The mean nearest-neighbour distance, transverse speed of sound and minimum optical phonon frequency given here for 13 crystals of space group R-3m are results of SevenNet-0 calculations run in SevenNet 0.13.0. The mean atomic mass is fixed by the formula of each crystal.

| crystal | mean nearest-neighbour distance (Å) | transverse speed of sound (km/s) | min. optical phonon at Γ (cm⁻¹) | mean atomic mass (u) |
|---|---|---|---|---|
| Ti4CrN5 | 2.10 | 3.92 | 79.19 | 31.3 |
| Al4Co | 2.61 | 2.45 | 53.95 | 33.4 |
| YSc4N5 | 2.29 | 4.68 | 100.33 | 33.9 |
| Al4AsP3 | 2.54 | 4.11 | 102.41 | 34.5 |
| NaInF4 | 2.20 | 2.22 | 105.95 | 35.6 |
| Co3RuSi8 | 2.32 | 1.58 | 57.70 | 41.9 |
| ZnCd4O5 | 2.33 | 2.21 | 51.46 | 59.5 |
| Cs4TiGeCl12 | 2.66 | 0.93 | 17.90 | 59.9 |
| CoCu | 2.49 | 2.39 | 109.37 | 61.2 |
| Al4Ni2IrRu | 2.54 | 2.22 | 84.05 | 64.8 |
| FeRu | 2.54 | 1.95 | 52.97 | 78.5 |
| Co2RhIr | 2.57 | 2.17 | 58.42 | 103.2 |
| DyScTe2 | 2.96 | 1.74 | 76.60 | 115.7 |

The transverse speed of sound tends to fall as the mean atomic mass rises across the table. The tendency does not hold for Al4Ni2IrRu and Co3RuSi8. Although Al4Ni2IrRu has a higher mean atomic mass, 64.8 u against 41.9 u, its transverse speed of sound of 2.22 km/s is higher than the 1.58 km/s of Co3RuSi8. The values of transverse speed of sound span from 4.68 km/s for YSc4N5 down to 0.93 km/s for Cs4TiGeCl12. Al4Co and YSc4N5 have nearly the same mean atomic mass (33.4 u and 33.9 u) but clearly different transverse speeds of sound (2.45 km/s and 4.68 km/s).